Here is a table of 17 crystals of four elements with their formation energy and volume per atom, all calculated with PBE in VASP.

| crystal | formation energy (eV/atom) | volume per atom (Å³) |
|---|---|---|
| Fe2Co3Ni2Pd (Pmm2) | -0.020 | 11.7 |
| ZrHfAl4C5 (R3m) | -0.450 | 12.0 |
| Ti3Al2Mo3C4 (P-3m1) | -0.558 | 12.4 |
| HfTi2Pb3O9 (P4/mmm) | -2.376 | 13.2 |
| CrW2TeO12 (Pm) | -1.586 | 13.7 |
| HoAl6Fe2Ni4 (Immm) | -0.480 | 13.8 |
| Li2FeCoAs2 (P-4m2) | -0.501 | 14.5 |
| Ti3CrFe4S8 (P-3m1) | -0.761 | 14.5 |
| CoNi2Pt3Si3 (P3m1) | -0.271 | 14.7 |
| ErV2SiC (Cmcm) | -0.493 | 15.0 |
| Ba2PbBiO6 (C2/m) | -1.787 | 16.7 |
| AlGa5As5N (Pm) | -0.285 | 21.2 |
| Y2Au2GeSn (P3m1) | -0.828 | 22.6 |
| AgHgAsS3 (Cc) | -0.120 | 23.6 |
| Er4NiBiSb8 (C2/m) | -0.591 | 26.3 |
| Zn3CdTe2Se2 (P-4m2) | -0.545 | 28.0 |
| ZnHgAsBr (P3m1) | -0.290 | 28.8 |

Comparing the formation energy with the volume per atom across the table, no obvious trend shows up. With formation energies of -0.285 eV/atom and -0.290 eV/atom, AlGa5As5N and ZnHgAsBr are very close in formation energy. Their volumes per atom, 21.2 Å³ and 28.8 Å³, are not. The formation energy is highest for Fe2Co3Ni2Pd, with -0.020 eV/atom, and lowest for HfTi2Pb3O9, with -2.376 eV/atom. If you take only the 3 crystals that contain oxygen, their mean formation energy is -1.916 eV/atom. For the others it is -0.442 eV/atom.